The table below lists the work function, mean nearest-neighbour distance and density of states near the Fermi level of 14 films with (110) faces. All values were calculated with PBEsol in GPAW 26.7.0.

```
crystal       crystal structure                    film  work function (eV)  mean nearest-neighbour distance (Å)  DOS within 0.2 eV of the Fermi level (states/eV per atom)
HfW(110)              CsCl type                  11.6 Å               4.412                               2.7672                                                        1.4
Hf4ZnAu(110)                  –  9 Å, Zn at the surface               4.074                               2.8754                                                        1.3
Ir(110)                     fcc                   8.1 Å               5.080                               2.6001                                                        1.2
CaLaCd2(110)            Heusler                   8.1 Å               3.267                               3.2379                                                        1.0
HfAl(110)                  Cmcm                   9.3 Å               3.234                               2.7136                                                        0.9
AlRu(110)             CsCl type                   8.4 Å               4.745                               2.5677                                                        0.9
WP(110)                  I4_1md                   6.8 Å               4.494                               2.3552                                                        0.7
V2ZnAl(110)              P4/mmm                   7.3 Å               4.228                               2.5408                                                        0.7
CoSi(110)             CsCl type                   7.8 Å               4.919                               2.3283                                                        0.7
MnGa(110)                P4/mmm                  11.3 Å               4.606                               2.5861                                                        0.7
WSi2(110)                     –   9 Å, W at the surface               4.419                               2.5246                                                        0.5
Li2TlCd(110)              F-43m                   9.5 Å               3.978                               2.8452                                                        0.4
Ga2Cu(110)         antifluorite                   4.1 Å               4.487                               2.5046                                                        0.4
Li2AlAg(110)              F-43m                   8.8 Å               3.960                               2.6205                                                        0.3
```

When the crystals were compared, those with a larger mean nearest-neighbour distance mostly had a smaller work function. This did not hold for Ir(110) and Ga2Cu(110). The mean nearest-neighbour distance of Ir(110) was larger, 2.6001 Å against 2.5046 Å, yet its work function was larger, 5.080 eV against 4.487 eV.

At the top end, the mean nearest-neighbour distance of CaLaCd2(110) was 3.2379 Å. At the bottom end was CoSi(110), with a mean nearest-neighbour distance of 2.3283 Å. For Ir(110) and Li2AlAg(110), the mean nearest-neighbour distance was nearly equal, 2.6001 Å against 2.6205 Å, yet the work function differed clearly, 5.080 eV against 3.960 eV.